### Point defects in crystals that contain arsenic and their calculated distance to the site's neighbours and change in volume per atom

I used VASP 6.6.1 with PBE to calculate the distance to the site's neighbours and change in volume per atom of 10 point defects in crystals that contain arsenic, and the table lists the results.

```
crystal	crystal structure	defect	mean distance to neighbours (Å)	change in volume (%)
In7Sb5As2	R3m	14.3% Pb	2.87	2.9
Al2Ga4SbAs5	P3m1	Te-doped, cell of 36 atoms	2.76	2.1
GaIn2AsP2	P3m1	Se-doped, cell of 24 atoms	2.68	1.8
Al3InAs4	R3m	6.25% Sn	2.70	1.4
CaAs2O6	P-31m	Ge-doped, cell of 27 atoms	1.92	0.5
AlNi2As	Pmn2_1	25% Zn, −0.8% biaxial strain in the (001) plane	2.57	0.3
GaInAsN	R3m	Hg-doped, cell of 28 atoms	2.46	0.3
LaIr2As2	P4/nmm	Ge-doped, cell of 30 atoms	2.56	0.1
Nb6AsP5	C2	5.56% Ti	2.54	-0.1
Al4AsP3	P-4m2	C-doped, +1.5% biaxial strain in the (001) plane, cell of 32 atoms	2.03	-2.3
```

Among these crystals, the distance to the site's neighbours reaches its maximum of 2.87 Å for In7Sb5As2 with 14.3% Pb and its minimum of 1.92 Å for Ge-doped CaAs2O6. Where one crystal has a larger distance to the site's neighbours than another, its change in volume per atom is in most cases larger too.

The tendency does not hold for Ge-doped LaIr2As2 and Ge-doped CaAs2O6. The distance to the site's neighbours is 2.56 Å for Ge-doped LaIr2As2 and 1.92 Å for Ge-doped CaAs2O6, so it is larger for Ge-doped LaIr2As2, whereas the change in volume per atom of Ge-doped LaIr2As2 (0.1 %) is smaller than that of Ge-doped CaAs2O6 (0.5 %). The mean distance to the site's neighbours is 2.68 Å for the 4 crystals that contain indium and 2.40 Å for the others.